For 21 crystals that contain phosphorus, we calculated the density and mean nearest-neighbour distance. The calculations used revPBE and were carried out in SIESTA 5.4.2. The mean atomic mass comes from the formula alone, not from the calculations.

| crystal | structure | density (g/cm³) | mean nearest-neighbour distance (Å) | mean atomic mass (u) |
|---|---|---|---|---|
| K4ZnP2 | R-3m | 1.893 | 2.879 | 40.53 |
| Al5As2P3 | I-4m2 | 2.795 | 2.436 | 37.77 |
| Al2AsP | P3m1 | 2.934 | 2.428 | 39.96 |
| Al3AsPN | P3m1 | 3.021 | 2.179 | 33.47 |
| GaAlP2 | P-4m2 | 3.076 | 2.400 | 39.66 |
| Al3As2P | Imm2 | 3.124 | 2.438 | 43.63 |
| ZnSiP2 | Pmn2_1 | 3.198 | 2.272 | 38.85 |
| ZnSiP2 | Ama2 | 3.203 | 2.290 | 38.85 |
| Al3Ga2As3P2 | R3m | 3.626 | 2.453 | 50.71 |
| InBP2 | P3m1 | 4.125 | 2.160 | 46.89 |
| Ga2AsP | P3m1 | 4.400 | 2.446 | 61.34 |
| InP | zinc blende | 4.433 | 2.608 | 72.90 |
| CoNiPCl | P3m1 | 4.643 | 2.241 | 46.01 |
| InCuPI | I2_12_12_1 | 4.691 | 2.521 | 84.06 |
| BaCo2AsPO8 | R3 | 4.705 | 1.823 | 37.62 |
| In2AsP | P3m1 | 4.819 | 2.637 | 83.88 |
| MgGeBiP | R3m | 5.061 | 2.644 | 84.22 |
| CoNiPBr | P3m1 | 5.072 | 2.273 | 57.13 |
| Nb6P5C | P2/m | 6.355 | 2.400 | 60.36 |
| BaRu2P2 | I4/mmm | 6.501 | 2.573 | 80.28 |
| NbRe2WP4 | Pmm2 | 10.769 | 2.473 | 96.63 |

The mean nearest-neighbour distance spans a range from 1.823 Å for BaCo2AsPO8 to 2.879 Å for K4ZnP2. Look down the table, and a pattern appears. A higher mean atomic mass generally goes with a larger mean nearest-neighbour distance. InBP2 and Al5As2P3 break the pattern. The mean atomic mass of InBP2, 46.89 u, is higher than the 37.77 u of Al5As2P3. Even so, its mean nearest-neighbour distance is smaller: 2.160 Å against 2.436 Å. A known trait of revPBE is slightly too large volumes. The densities it gives are correspondingly a bit too low.